## Crystals of three elements, shear modulus, volume per atom and longitudinal speed of sound

The table gives shear modulus, volume per atom and longitudinal speed of sound for 9 crystals of three elements, calculated with PBE in CP2K 2026.2.

```
crystal   structure  shear modulus (GPa)  volume per atom (Å³)  longitudinal speed of sound (km/s)
Hf2CN        P4/mmm                197.1                 12.02                                 6.3
Sc3CdC        Pm-3m                 52.2                 18.97                                 6.0
Ge4Se3S      P4/mmm                 44.7                 22.24                                 4.8
LiScS2         R-3m                 37.1                 18.06                                 6.3
ZrSiGe2        Amm2                 35.9                 21.16                                 5.0
Li3AuO        Pm-3m                 32.9                 12.48                                 3.9
Pb2SeS         R-3m                 29.6                 28.50                                 3.4
Sn3PbTe4      Pm-3m                 26.9                 33.70                                 3.4
HgCdSe2         R3m                 14.1                 30.39                                 3.1
```

As a rule, though not in every case, the crystals with a higher shear modulus also have a higher longitudinal speed of sound. An exception is Sc3CdC. Its shear modulus, 52.2 GPa, is higher than that of LiScS2, 37.1 GPa, but its longitudinal speed of sound, 6.0 km/s, is lower than the 6.3 km/s of LiScS2. Shear modulus ranges from 14.1 GPa for HgCdSe2 to 197.1 GPa for Hf2CN.